This entry records maximum shift of a host atom and outward shift of the neighbours for 9 point defects in crystals that contain cadmium. None of the values are measured: each comes from a PET-OMAD-S+D3(BJ) calculation in UPET 0.3.1.

| crystal | crystal structure | defect | max. shift of a host atom (Å) | mean outward shift of neighbours (Å) |
|---|---|---|---|---|
| ZnCdSeS | P3m1 | S-on-Se antisite, +1% biaxial strain in the (0001) plane, cell of 36 atoms | 0.1 | -0.089 |
| Cd2TeS | P-4m2 | S-on-Te antisite, cell of 32 atoms | 0.2 | -0.223 |
| Zn3CdSe2S2 | Cm | S vacancy (next to 3 Cd and 1 Zn), +2.4% biaxial strain in the (11-20) plane, cell of 31 atoms | 0.5 | -0.243 |
| Zn2CdSe3 | P6_3mc | Cd vacancy, cell of 47 atoms | 0.4 | -0.344 |
| MgCdHgS3 | P3m1 | S vacancy (next to 3 Cd and 1 Hg), cell of 23 atoms | 1.2 | -0.357 |
| ZnCd3HgSe5 | Cm | Cd vacancy (site 2 of 4), cell of 39 atoms | 0.5 | -0.402 |
| MgCd3Te2Se2 | Pm | Mg vacancy, cell of 31 atoms | 0.5 | -0.416 |
| CdTe | wurtzite | Te vacancy, cell of 35 atoms | 0.9 | -0.474 |
| CdSe | zinc blende | Se vacancy, cell of 31 atoms | 0.5 | -0.526 |

On the whole, crystals with a larger maximum shift of a host atom have a smaller outward shift of the neighbours. The tendency is not without exceptions. It does not hold for the S vacancy in MgCdHgS3 against the Se vacancy in CdSe: maximum shift of a host atom 1.2 Å against 0.5 Å, but outward shift of the neighbours -0.357 Å against -0.526 Å, so the outward shift of the neighbours of the S vacancy in MgCdHgS3 is larger.

The largest outward shift of the neighbours in the table belongs to the S-on-Se antisite in ZnCdSeS (-0.089 Å), and the smallest to the Se vacancy in CdSe (-0.526 Å). Averaged over the 4 crystals that contain sulfur, the outward shift of the neighbours is -0.228 Å. For the remainder the average is -0.432 Å.